### Volume per atom and density of crystals of two elements: calculated values

The volume per atom and density of 11 crystals of two elements were obtained from LDA calculations performed with SIESTA 5.4.2 and are collected in the table. The mean atomic mass is not a result of the calculations but follows directly from the chemical formula.

```
crystal  structure  volume per atom (Å³)  mean atomic mass (u)  density (g/cm³)
AuPt          R-3m                 15.72                196.03           20.704
Ge3C2          R3m                 14.45                 48.38            5.562
BN        P6_3/mmc                  8.54                 12.41            2.412
ZrSn2         Cmcm                 22.14                109.55            8.216
Nb2O5         C2/m                 13.60                 37.97            4.636
CuSn2         Cmmm                 21.23                100.32            7.848
Ti5Te4        I4/m                 20.48                 83.30            6.754
HfO2      P4_2/mnm                 12.06                 70.16            9.660
PtGe2         Cmce                 17.22                113.45           10.942
VCr3         Fm-3m                 11.22                 51.73            7.654
Nb3In       P4/mmm                 18.01                 98.38            9.073
```

A higher mean atomic mass is, in most cases, accompanied by a larger volume per atom. AuPt goes against this: its mean atomic mass is higher than that of CuSn2 (196.03 u against 100.32 u), yet its volume per atom is smaller (15.72 Å³ against 21.23 Å³). The volume per atom ranges from 8.54 Å³ for BN to 22.14 Å³ for ZrSn2.